For 7 crystals of space group P-4m2, we calculated the Grüneisen parameter, estimated Vickers hardness, elastic constant C11 and lattice thermal conductivity at 300 K with PBEsol, using VASP 6.6.1. The results are collected in the table below.

```
crystal  Grüneisen parameter at 300 K  estimated Vickers hardness (GPa)  C11 (GPa)  lattice thermal conductivity at 300 K (W/(m K))
B2SbP                            0.81                                17      298.2                                              186
GaAl3N4                          0.79                                17      393.1                                              115
Ga2SbP                           0.75                                 6      123.8                                               24
Ga2AsP                           0.74                                 7      150.1                                               38
GaAlSb2                          0.62                                 5       98.7                                               33
In4AsP3                          0.61                                 5      112.5                                               33
Al3InP4                          0.50                                 6      146.5                                               28
```

In most cases, the crystal with the higher elastic constant C11 also has the higher estimated Vickers hardness. At the top of the range in elastic constant C11 sits GaAl3N4 with 393.1 GPa, and at the bottom GaAlSb2 with 98.7 GPa.